This table gives static permittivity, refractive index and volume per atom for 7 crystals that contain nitrogen. They were computed in the unnamed plane-wave code at the PBEsol level.

| crystal | structure | static relative permittivity | long-wavelength refractive index | volume per atom (Å³) |
|---|---|---|---|---|
| Zr3Si3N8 | R3 | 20.8 | 2.68 | 11.648 |
| Si2SnN4 | Pm | 11.1 | 2.29 | 12.016 |
| GaInC3N6 | R3c | 11.0 | 2.09 | 12.734 |
| ZnGa2GeN4 | I-42m | 10.6 | 2.47 | 11.331 |
| GaN | zinc blende | 10.6 | 2.45 | 11.376 |
| AlGa4N5 | R3m | 10.1 | 2.38 | 11.197 |
| SiC2N4 | Pn-3m | 4.7 | 1.62 | 21.183 |

At 21.183 Å³, the volume per atom of SiC2N4 is the largest in the table. The smallest is that of AlGa4N5, at 11.197 Å³. The refractive index and the volume per atom tend to move in opposite directions: a higher refractive index usually goes with a smaller volume per atom. Zr3Si3N8 departs from this pattern relative to AlGa4N5. Its refractive index is higher, 2.68 against 2.38, while its volume per atom is larger, 11.648 Å³ against 11.197 Å³. Splitting the table gives a mean volume per atom of 14.949 Å³ for the 3 crystals that contain silicon and 11.659 Å³ for all others.